# Results for crystals of space group P-62m: mean nearest-neighbour distance, elastic constant C13 and Debye temperature

For 13 crystals of space group P-62m, the table gives the mean nearest-neighbour distance, elastic constant C13 and Debye temperature as calculated with PET-OMat-S in UPET.

| crystal | mean nearest-neighbour distance (Å) | C13 (GPa) | elastic Debye temperature (K) |
|---|---|---|---|
| TaN | 2.0949 | 168 | 524 |
| NbMnB | 2.2910 | 158 | 693 |
| MnFeP | 2.2910 | 137 | 560 |
| Fe6SiSn2 | 2.4148 | 75 | 263 |
| MnPdSi | 2.4230 | 116 | 353 |
| NiRuSi | 2.4309 | 171 | 402 |
| NbCoSi | 2.4510 | 168 | 492 |
| Ti3Pt3Si2Ge | 2.5090 | 141 | 333 |
| MnFeSb | 2.5856 | 89 | 205 |
| TiNbSi | 2.5924 | 119 | 517 |
| Sc3Al3Ga2Ni | 2.6301 | 65 | 501 |
| YMgPt | 2.8525 | 69 | 228 |
| Cs5AgSe3 | 3.2032 | 2 | 67 |

The highest elastic constant C13 in the table belongs to NiRuSi, the lowest elastic constant C13 to Cs5AgSe3. On the whole, a higher elastic constant C13 goes with a smaller mean nearest-neighbour distance.

The tendency does not hold for Ti3Pt3Si2Ge and Fe6SiSn2. Although Ti3Pt3Si2Ge has a higher elastic constant C13 (141 GPa, compared with 75 GPa), its mean nearest-neighbour distance is larger: 2.5090 Å against 2.4148 Å. The comparison of NiRuSi with MnFeP gives one more exception. The elastic constant C13 is higher for NiRuSi (171 GPa) than for MnFeP (137 GPa), whereas NiRuSi's mean nearest-neighbour distance of 2.4309 Å is larger than the 2.2910 Å found for MnFeP. A mean elastic constant C13 of 148 GPa is found for the 3 crystals that contain niobium, compared with 103 GPa for the rest.